### Calculated volume per atom and density for crystals that contain oxygen

This table holds calculated volume per atom and density for 15 crystals that contain oxygen. The method was PET-OMAD-S, run in UPET 0.3.1. Calculations like these do not tell us whether every crystal here can be made. Some exist only on paper.

```
crystal                 volume per atom (Å³)  density (g/cm³)
TaWO4 (Cmmm)                            11.3           10.480
Hf3GeO8 (P-4m2)                         10.7            9.519
Hf3TiO8 (I-42m)                         10.7            9.213
ZrHf2NbO8 (Amm2)                        10.7            8.625
NaBiO2 (C2/c)                           15.3            7.186
WTeO6 (P2_1/c)                          12.7            6.682
BaAgO2 (Cmcm)                           17.8            6.482
Li2BiSbO6 (R3)                          11.9            6.135
YTaGe2O6 (Fm-3m)                        14.0            6.068
Zn3CdO4 (Amm2)                          12.8            6.045
CdSeO3 (Pnma)                           13.5            5.903
SiGe3O8 (Cmmm)                           9.0            5.745
MgZn3O4 (P-4m2)                         11.8            4.991
YAlO3 (P6_3/mmc)                        11.7            4.664
NaZnSiHO4 (P2_12_12_1)                  11.6            3.254
```

The volume per atom ranges from 9.0 Å³ for SiGe3O8 to 17.8 Å³ for BaAgO2. The density says little about the volume per atom here. The two do not follow each other in any clear way. To find the density, divide the mean atomic mass (in u) by the volume per atom (in Å³). Then multiply by 1.6605 for g/cm³. 3 crystals in the table contain hafnium. Their mean volume per atom is 10.7 Å³. The rest average 12.8 Å³.